## Table of transverse speed of sound and Young's modulus for crystals that contain platinum

We use LAMMPS 22 Jul 2025 to calculate, with EAM, the transverse speed of sound and Young's modulus of 10 crystals that contain platinum. The table collects the results.

| crystal | structure | transverse speed of sound (km/s) | Young's modulus (GPa) |
|---|---|---|---|
| Co3NiPt | P3m1 | 1.7 | 91 |
| Ni2PdPt | I4/mmm | 2.0 | 153 |
| Fe6Co5Pt | Pmmm | 2.7 | 198 |
| Ag2Au2Pt | P2/m | 1.5 | 102 |
| CoPdPt | Imm2 | 2.2 | 194 |
| FeCo2Pt | P2/m | 1.9 | 134 |
| FeNiPt | Imm2 | 1.8 | 134 |
| Fe4Pt | I4/mmm | 2.7 | 228 |
| FeCoNi4Pt3 | Cm | 2.0 | 152 |
| CoNiCuPt | P4mm | 2.1 | 153 |

- The Young's modulus ranges from 91 GPa for Co3NiPt to 228 GPa for Fe4Pt.
- Crystals with a higher Young's modulus mostly have a higher transverse speed of sound as well.
- Compare Ag2Au2Pt and Co3NiPt. The Young's modulus of Ag2Au2Pt is higher, 102 GPa against 91 GPa, but its transverse speed of sound is lower: 1.5 km/s against 1.7 km/s.